Here are calculated values for 6 crystals that contain nickel, covering net spin moment per atom and band gap, obtained with HSE06 using the unnamed code. The crystal structures were relaxed beforehand with rVV10. The mean atomic mass column comes straight from the chemical formula rather than from the calculations.

| crystal | mean atomic mass (u) | net moment per atom (μB) | band gap (eV) |
|---|---|---|---|
| VNi3Te8 (C2/m) | 104 | 0.2 | 0.00 |
| NiCl2 (R-3m) | 43 | 0.7 | 4.10 |
| NiO (P4/nmm) | 37 | 0.8 | 0.00 |
| NiPS4 (C2/m) | 36 | 0.2 | 0.00 |
| NiH2O2 (P-3m1) | 19 | 0.4 | 4.57 |
| FeNiH4O4 (P2/m) | 18 | 0.6 | 2.59 |

Taking only the 3 crystals that contain oxygen, the average net spin moment per atom is 0.6 μB, compared with 0.4 μB for those that do not. In this table the net spin moment per atom and the band gap show no clear relation to each other.